## Calculated defect formation energy and density of states near the Fermi level for point defects in crystals that contain phosphorus

The table below lists the defect formation energy and density of states near the Fermi level of 6 point defects in crystals that contain phosphorus, as calculated with PBEsol in ABINIT.

| crystal | crystal structure | defect | defect formation energy (eV) | DOS within 0.4 eV of the Fermi level (states/eV per atom) |
|---|---|---|---|---|
| AlGaPt10P2 | Pmmm | Pt vacancy (site 2 of 4), cell of 27 atoms | 1.2 | 0.234 |
| Ga3BSbP3 | P3m1 | P-on-Ga antisite (site 2 of 3), cell of 32 atoms | 2.2 | 0.227 |
| AlGa2Sb2P | P3m1 | Sb vacancy (next to 3 Al and 1 Ga), cell of 23 atoms | 2.6 | 0.156 |
| GaBAsP | R3m | P interstitial, cell of 29 atoms | 1.2 | 0.149 |
| Al6PN5 | P3m1 | Li interstitial, cell of 37 atoms | 1.3 | 0.141 |
| SiP2 | Pa-3 | Si-on-P antisite, cell of 24 atoms | 1.6 | 0.195 |

Of the crystals listed, the Pt vacancy in AlGaPt10P2 has the highest density of states near the Fermi level, 0.234 states/eV per atom, and the Li interstitial in Al6PN5 the lowest, 0.141 states/eV per atom. In this table, the density of states near the Fermi level and the defect formation energy show no clear relation.